I calculated the mean nearest-neighbour distance and density of 9 crystals of space group I4/mcm with PET-OMAD-S, using UPET, and collect the results in the table below. The mean atomic mass is given for reference and comes from the chemical formula, not from any calculation.

```
crystal	mean nearest-neighbour distance (Å)	mean atomic mass (u)	density (g/cm³)
AlPt3	2.65	153.1	17.513
Ta5Si3	2.55	123.6	13.139
CsPbBr3	3.10	116.0	4.927
Sc2Ir	2.75	94.0	8.025
Ga5Pd	2.59	75.8	7.463
GaS	2.47	50.9	4.244
CsHF2	1.63	43.0	3.981
Ni2B	2.11	42.7	8.359
KHF2	1.55	19.5	2.427
```

At 17.513 g/cm³, the density of AlPt3 is the highest in the table. The lowest density, 2.427 g/cm³, belongs to KHF2. As a rule, though not without exception, a crystal with a higher density also has a higher mean atomic mass here.

I find a departure from this tendency in Ni2B and CsPbBr3. The density is 8.359 g/cm³ for Ni2B and 4.927 g/cm³ for CsPbBr3, so it is higher for Ni2B, yet the mean atomic mass of Ni2B, 42.7 u, is lower than the 116.0 u of CsPbBr3. That CsPbBr3 is less dense than Ni2B even though its atoms are heavier is explained by the space they occupy, 39.1 Å³ per atom compared with 8.5 Å³ for Ni2B.